# Table of volume per atom and density for crystals that contain iron

Calculations with CHGNet 0.3.0 in the chgnet package gave the volume per atom and density of 9 crystals that contain iron. The table shows the results. The formula alone gives the mean atomic mass. No calculation is needed for it.

```
crystal       structure  volume per atom (Å³)  density (g/cm³)  mean atomic mass (u)
Fe2MoB4            Immm                 8.323              7.2                  35.8
FeCoSi            P-3m1                10.858              7.3                  47.6
Li4CrFe3O8         P2/m                 9.421              4.1                  23.5
TiFe2Sn         Heusler                13.816              8.4                  69.6
Zn13Fe             C2/m                14.627              7.3                  64.7
Ta7Fe6             R-3m                14.662             14.0                 123.2
Ba2Fe2Se2OF2     I4/mmm                20.074              5.5                  66.5
FeB                Pnma                 7.993              6.9                  33.3
Fe7Ni             Im-3m                11.565              8.1                  56.2
```

In most cases, a higher mean atomic mass comes with a larger volume per atom. Fe2MoB4 and Li4CrFe3O8 break the pattern. The mean atomic mass is 35.8 u for Fe2MoB4 and 23.5 u for Li4CrFe3O8. The volume per atom is 8.323 Å³ for Fe2MoB4 and 9.421 Å³ for Li4CrFe3O8, so that of Fe2MoB4 is smaller. Ba2Fe2Se2OF2 has the largest volume per atom in the table, 20.074 Å³. FeB has the smallest, 7.993 Å³.